### Surface energy and density of states near the Fermi level of films with (11-20) faces

Entries: 9 films with (11-20) faces. For each, surface energy and density of states near the Fermi level as calculated with PBEsol (VASP).

| crystal | crystal structure | film | surface energy (J/m²) | DOS within 0.2 eV of the Fermi level (states/eV per atom) |
|---|---|---|---|---|
| ZrNb3C2N2(11-20) | P3m1 | 7.7 Å | 3.22 | 0.607 |
| RhMo(11-20) | WC type | 8.2 Å | 3.03 | 1.226 |
| TiW2(11-20) | CdI2 type | 6.7 Å | 3.01 | 1.145 |
| ZrHfN2(11-20) | P-6m2 | 6.3 Å | 2.78 | 0.581 |
| NbP(11-20) | WC type | 8.2 Å | 2.61 | 0.510 |
| TiAl2Ni3(11-20) | P-3m1 | 6.1 Å | 1.95 | 0.634 |
| Al3CuPt(11-20) | P3m1 | 8.4 Å | 1.37 | 0.288 |
| MnBi(11-20) | NiAs type | 8.4 Å | 0.91 | 0.569 |
| CdCuS2(11-20) | P3m1 | 3.8 Å | 0.36 | 0.562 |

- Where the density of states near the Fermi level is higher, the surface energy is mostly higher too.
- TiW2(11-20) and ZrNb3C2N2(11-20) go against the trend. Density of states near the Fermi level: 1.145 states/eV per atom and 0.607 states/eV per atom. Surface energy: 3.01 J/m² and 3.22 J/m², so the surface energy of TiW2(11-20) is lower.
- TiAl2Ni3(11-20) and ZrHfN2(11-20) also go against the trend: TiAl2Ni3(11-20) has the higher density of states near the Fermi level (0.634 states/eV per atom vs. 0.581 states/eV per atom), but its surface energy is lower (1.95 J/m² vs. 2.78 J/m²).
- The highest surface energy belongs to ZrNb3C2N2(11-20) (3.22 J/m²) and the lowest to CdCuS2(11-20) (0.36 J/m²).